# Crystals that contain chromium: net spin moment per atom, mean nearest-neighbour distance and formation energy

For 8 crystals that contain chromium, the net spin moment per atom, mean nearest-neighbour distance and formation energy were calculated with LAK, using VASP. The values are given in the table below. The mean atomic mass is included for reference. It is obtained from the formula, not from the calculations. The calculations do not establish that every crystal listed can be made. Some are hypothetical and exist only on paper.

| crystal | mean atomic mass (u) | net moment per atom (μB) | mean nearest-neighbour distance (Å) | formation energy (eV/atom) |
|---|---|---|---|---|
| RbKCrF6 (F-43m) | 32 | 0.222 | 2.08 | -3.04 |
| TiCrSiC3 (P3m1) | 27 | 0.333 | 1.95 | 0.06 |
| K2CrF6 (Fm-3m) | 27 | 0.222 | 2.06 | -3.03 |
| TiCrCN (P4/mmm) | 31 | 0.725 | 2.14 | -0.85 |
| CrTe (NiAs type) | 90 | 2.000 | 2.92 | -0.29 |
| HfCr2N3 (I4/mmm) | 54 | 0.988 | 2.10 | -1.13 |
| HfTi4CrN6 (P3m1) | 42 | 0.177 | 2.15 | -1.62 |
| Rb2CrF6 (Fm-3m) | 37 | 0.222 | 2.10 | -3.05 |

- The lowest formation energy is obtained for Rb2CrF6, with -3.05 eV/atom, and the highest for TiCrSiC3, with 0.06 eV/atom.
- Crystals with a higher formation energy mostly have a larger net spin moment per atom as well.
- TiCrSiC3 and HfCr2N3 run against this tendency. Although TiCrSiC3 has the higher formation energy (0.06 eV/atom, compared with -1.13 eV/atom for HfCr2N3), its net spin moment per atom of 0.333 μB is smaller than the 0.988 μB of HfCr2N3.
- Taken together, the 3 crystals that contain fluorine give a mean formation energy of -3.04 eV/atom, the remaining ones a mean of -0.77 eV/atom.